The table lists maximum zone-centre phonon frequency without LO shift and mean nearest-neighbour distance for 13 crystals of two elements, all calculated with r2SCAN in VASP 6.6.1.

| crystal | max. phonon at Γ, no LO shift (cm⁻¹) | mean nearest-neighbour distance (Å) |
|---|---|---|
| CoSi (P2_13) | 446 | 2.294 |
| Mg3P2 (Pn-3m) | 394 | 2.590 |
| ZrS (NiAs type) | 318 | 2.643 |
| CdS (P6_3mc) | 297 | 2.547 |
| WMo2 (CdI2 type) | 242 | 2.730 |
| AgRu (CsCl type) | 221 | 2.710 |
| NiHg4 (Im-3m) | 209 | 2.641 |
| GePb (zinc blende) | 183 | 2.754 |
| FePd (CsCl type) | 182 | 2.633 |
| Mg2Bi (antifluorite) | 152 | 3.062 |
| SrSe (rock salt) | 136 | 3.140 |
| In2Ge (antifluorite) | 117 | 2.957 |
| LuCd (CsCl type) | 112 | 3.161 |

Of the crystals listed, LuCd had the largest mean nearest-neighbour distance, 3.161 Å, and CoSi the smallest mean nearest-neighbour distance, 2.294 Å. In most pairs of crystals, the one with the higher maximum zone-centre phonon frequency without LO shift had the smaller mean nearest-neighbour distance. Against this tendency, WMo2 had a higher maximum zone-centre phonon frequency without LO shift than FePd (242 cm⁻¹ and 182 cm⁻¹) but a larger mean nearest-neighbour distance (2.730 Å and 2.633 Å).